## Density of states near the Fermi level, maximum atomic spin moment and work function of films with (010) faces

Below are the density of states near the Fermi level, maximum atomic spin moment and work function for 7 films with (010) faces. All values were calculated with revPBE using SIESTA 5.4.2. The crystal structures were relaxed beforehand with PBE, a different method from the one used for these values.

| crystal | crystal structure | film | DOS within 0.2 eV of the Fermi level (states/eV per atom) | max. spin moment of an atom (μB) | work function (eV) |
|---|---|---|---|---|---|
| TiRuO4(010) | Cmmm | 10.0 Å | 0.50 | 1.1 | 5.545 |
| HfVO4(010) | Cmmm | 6.7 Å | 0.30 | 1.1 | 4.990 |
| Fe3Sb4As2(010) | – | 10 Å, As at the surface | 0.75 | 2.1 | 4.637 |
| FeCo(010) | Cmme | 8.1 Å | 1.03 | 2.8 | 4.507 |
| FeSb2(010) | – | 10 Å, Sb at the surface | 0.76 | 2.2 | 4.496 |
| Fe3Sb4P2(010) | – | 10 Å, P at the surface | 0.62 | 1.1 | 4.455 |
| Fe3Sn2Sb4(010) | – | 10 Å, Sn at the surface | 0.85 | 2.2 | 3.836 |

Looking at the density of states near the Fermi level column, the highest value belongs to FeCo(010) (1.03 states/eV per atom) and the lowest to HfVO4(010) (0.30 states/eV per atom). In most cases, a crystal with a higher density of states near the Fermi level also has a larger maximum atomic spin moment.